### Table of density and mean nearest-neighbour distance: crystals of space group C2/m that contain selenium

Calculations with PBEsol in GPAW 26.7.0 give the density and mean nearest-neighbour distance of the 8 crystals of space group C2/m that contain selenium collected in the table. The mean atomic mass needs no calculation of this kind, since it follows from the formula alone.

| crystal | density (g/cm³) | mean atomic mass (u) | mean nearest-neighbour distance (Å) |
|---|---|---|---|
| Cs2SiSe3 | 4.06 | 88 | 2.69 |
| Cs2GeSe3 | 4.29 | 96 | 2.75 |
| Cs2SnSe3 | 4.38 | 104 | 2.86 |
| PtSn3Se4S4 | 5.71 | 83 | 2.51 |
| SbTeSe | 5.82 | 109 | 2.66 |
| Se | 6.02 | 79 | 2.66 |
| V3Se4 | 6.48 | 67 | 2.46 |
| FeCo2Se4 | 7.55 | 70 | 2.35 |

Crystals with a larger mean nearest-neighbour distance mostly have a lower density. The tendency has exceptions. One is Cs2SnSe3, which has a larger mean nearest-neighbour distance than Cs2SiSe3 (2.86 Å against 2.69 Å) but a density of 4.38 g/cm³, higher than the 4.06 g/cm³ of Cs2SiSe3. In the series Cs2SiSe3 2.69 Å, Cs2GeSe3 2.75 Å, Cs2SnSe3 2.86 Å, only one element changes, moving down its group, and the mean nearest-neighbour distance rises at each step.